## Calculated mean nearest-neighbour distance, density and formation energy of crystals of space group R3m

The table lists the mean nearest-neighbour distance, density and formation energy of 12 crystals of space group R3m, calculated with SevenNet-0 in SevenNet. Unlike the other columns, the mean atomic mass is determined by the formula alone and was not calculated.

\begin{tabular}{lrrrr}
\hline
crystal & mean nearest-neighbour distance (Å) & density (g/cm³) & mean atomic mass (u) & formation energy (eV/atom) \\
\hline
MgZnO2 & 2.00 & 4.1 & 30 & -2.0601 \\
ScGaO3 & 2.05 & 4.5 & 33 & -2.4909 \\
MnZnTe2 & 2.71 & 5.1 & 94 & -0.2998 \\
ZnAlGaO4 & 1.94 & 5.1 & 32 & -2.0753 \\
Zr2SiN4 & 1.89 & 5.2 & 38 & -1.1844 \\
LiCd5O3F5 & 2.18 & 5.4 & 51 & -1.7336 \\
In5SbP2N2 & 2.37 & 5.6 & 79 & 0.1334 \\
ZrTiCN & 2.22 & 6.0 & 41 & -1.3089 \\
SiGe4SnN8 & 1.92 & 6.2 & 39 & -0.0521 \\
TiMoGe & 2.60 & 6.7 & 72 & -0.1205 \\
SrCaIr3O8 & 2.09 & 7.7 & 64 & -1.4692 \\
In2Ag & 2.95 & 7.9 & 113 & -0.0244 \\
\hline
\end{tabular}

The highest formation energy in the table belongs to In5SbP2N2 (0.1334 eV/atom), the lowest formation energy to ScGaO3 (−2.4909 eV/atom). A higher mean atomic mass is, for most entries, accompanied by a higher formation energy. This does not apply to every pair. LiCd5O3F5 has a higher mean atomic mass than Zr2SiN4 (51 u and 38 u) and nevertheless a lower formation energy (−1.7336 eV/atom and −1.1844 eV/atom). The mean formation energy is −1.9658 eV/atom for the 5 crystals that contain oxygen and −0.4081 eV/atom for all other crystals in the table.